With PBE in VASP, the mean nearest-neighbour distance and work function were calculated for 13 films that contain carbon, and the table collects the results.

| crystal | crystal structure | film | mean nearest-neighbour distance (Å) | work function (eV) |
|---|---|---|---|---|
| HfC(001) | rock salt | 16.3 Å | 2.283 | 4.12 |
| ZrTa2C3(001) | Immm | 14.5 Å | 2.226 | 4.23 |
| Zr3CN2(10-10) | P-3m1 | 11.4 Å | 2.197 | 3.55 |
| HfNb2C3(100) | C2/m | 4.8 Å | 2.188 | 3.62 |
| ZrTa4C5(010) | Immm | 9.0 Å | 2.166 | 3.45 |
| ZrHf2C3(10-10) | P-3m1 | 5.7 Å | 2.137 | 4.02 |
| Re2C(10-10) | P6_3/mmc | 5.0 Å | 2.051 | 4.74 |
| Ta2NbC3(10-10) | P-3m1 | 5.5 Å | 2.049 | 4.28 |
| V2BC(110) | – | 8 Å, V at the surface | 2.045 | 4.56 |
| MoSiC2(11-20) | P6_3mc | 6.2 Å | 1.875 | 4.70 |
| LaNiC2(010) | Amm2 | 6.9 Å | 1.833 | 3.45 |
| SiC(010) | Cm | 7.0 Å | 1.709 | 4.73 |
| KCO2(010) | Pbam | 16.6 Å | 1.653 | 3.94 |

Of the crystals listed, HfC(001) has the largest mean nearest-neighbour distance, at 2.283 Å, and KCO2(010) the smallest mean nearest-neighbour distance, at 1.653 Å. No evident pattern links the mean nearest-neighbour distance to the work function among these crystals.